# Calculated densities of states near the Fermi level for crystals that contain silver

Using LDA in FLEUR, the densities of states near the Fermi level were calculated for 15 crystals that contain silver, and the results are tabulated below. The crystal structures had been relaxed beforehand with PBEsol. Unlike the other columns, the mean atomic mass comes from the formula alone.

| crystal | structure | DOS within 0.2 eV of the Fermi level (states/eV per atom) | mean atomic mass (u) |
|---|---|---|---|
| MgZn2Ag | Heusler | 0.245 | 66 |
| MgCdAg2 | Heusler | 0.263 | 88 |
| AgAu | P4/mmm | 0.293 | 152 |
| Cu2AgAuSn2 | I4mm | 0.314 | 112 |
| InAgAuSb | P3m1 | 0.338 | 135 |
| MgCuAg | Imma | 0.391 | 65 |
| YAg3Si2 | P6/mmm | 0.407 | 78 |
| ZnNiAg | P-62m | 0.426 | 77 |
| AgAuSn8 | C222 | 0.463 | 125 |
| InNi2Ag | Heusler | 0.584 | 85 |
| Cu2AgIr | C2/m | 0.662 | 107 |
| TiAlCuAg | P4mm | 0.719 | 62 |
| MnCoAgGe | F-43m | 0.819 | 74 |
| Ni3AgC | Pm-3m | 0.992 | 59 |
| AgIrRu2 | C2/m | 1.327 | 126 |

Values of density of states near the Fermi level range from 0.245 states/eV per atom for MgZn2Ag to 1.327 states/eV per atom for AgIrRu2. The data show no evident relation between the density of states near the Fermi level and the mean atomic mass.